For 10 crystals that contain lithium, the table lists maximum zone-centre phonon frequency without LO shift, minimum optical phonon frequency and elastic constant C11 as calculated at the PET-OMat-S level in UPET 0.3.1.

```
crystal        structure  max. phonon at Γ, no LO shift (cm⁻¹)  min. optical phonon at Γ (cm⁻¹)  C11 (GPa)
LiMgCd      half-Heusler                                   338                            118.9       22.9
LiMgP              P-62m                                   450                            114.5      120.9
Li2Mg4NiPt          R-3m                                   368                             86.8      113.2
Na2LiCuS2          P-6m2                                   491                             81.8      109.0
LiSnPb2          Heusler                                   156                             56.4       37.8
Li2NiAg4Pt          R-3m                                   332                             55.0      140.6
LiLu4GaS8          F-43m                                   325                             47.8       84.6
LiAl2AgTe4           I-4                                   319                             38.7       47.2
LiHgSnSb2          P-4m2                                   210                             25.7       24.5
LiAg3Cl4           P-43m                                   302                             25.3       30.7
```

Of all entries, Na2LiCuS2 shows the highest maximum zone-centre phonon frequency without LO shift (491 cm⁻¹) and LiSnPb2 the lowest (156 cm⁻¹). Crystals with a higher maximum zone-centre phonon frequency without LO shift mostly have a higher minimum optical phonon frequency as well. Na2LiCuS2 goes against this. Its maximum zone-centre phonon frequency without LO shift is higher than that of LiMgCd (491 cm⁻¹ against 338 cm⁻¹), yet its minimum optical phonon frequency is lower (81.8 cm⁻¹ against 118.9 cm⁻¹). Another case I noted: the maximum zone-centre phonon frequency without LO shift of LiAl2AgTe4 is higher than that of LiSnPb2 (319 cm⁻¹ and 156 cm⁻¹), while its minimum optical phonon frequency, at 38.7 cm⁻¹, is lower than the 56.4 cm⁻¹ I obtained for LiSnPb2.